The table below lists the elastic constant C11, linear thermal expansion coefficient at 300 K and formation energy of 15 crystals that contain titanium, calculated with PET-OMAD-S in UPET.

```
crystal            C11 (GPa)  linear thermal expansion at 300 K (×10⁻⁶/K)  formation energy (eV/atom)
Ti4C3N (Pm-3m)           544                                          5.6                     -1.2282
Ti2VCN2 (I4/mmm)         536                                          5.4                     -1.4663
Ti2TaC2N (P-3m1)         480                                          6.1                     -1.2474
TiTaN2 (P-3m1)           469                                          6.6                     -1.4287
Mg3TiB8 (P6/mmm)         468                                          4.2                     -0.3377
Hf2TiC2N (P-3m1)         466                                          5.8                     -1.3438
HfTi2C3 (I4/mmm)         452                                          5.6                     -0.9043
ZrTiN2 (P-6m2)           437                                          8.1                     -1.8472
TiOs (CsCl type)         407                                          7.0                     -0.6752
TiSi2C3 (I-4m2)          388                                          2.4                     -0.1150
TiNbRu2 (Heusler)        306                                          7.5                     -0.4574
Ti2PtW (P4/mmm)          286                                          8.8                     -0.5130
TiSiSe (P4/nmm)          219                                         10.2                     -0.9691
TiAlAgIr (F-43m)         199                                         11.3                     -0.5165
TiAlAu2 (Heusler)        155                                         14.7                     -0.4788
```

- Of the crystals in the table, TiAlAu2 has the largest linear thermal expansion coefficient at 300 K (14.7 ×10⁻⁶/K) and TiSi2C3 the smallest linear thermal expansion coefficient at 300 K (2.4 ×10⁻⁶/K).
- As the elastic constant C11 becomes higher, the linear thermal expansion coefficient at 300 K mostly becomes smaller, with some exceptions.
- Compare Ti2TaC2N with TiSi2C3: Ti2TaC2N has the higher elastic constant C11 (480 GPa against 388 GPa) but the larger linear thermal expansion coefficient at 300 K (6.1 ×10⁻⁶/K against 2.4 ×10⁻⁶/K).
- The 6 crystals that contain carbon have a mean linear thermal expansion coefficient at 300 K of 5.1 ×10⁻⁶/K, compared with 8.7 ×10⁻⁶/K for the others.

Some of the crystals considered here are hypothetical, and calculations of this sort do not reveal which of them could be made.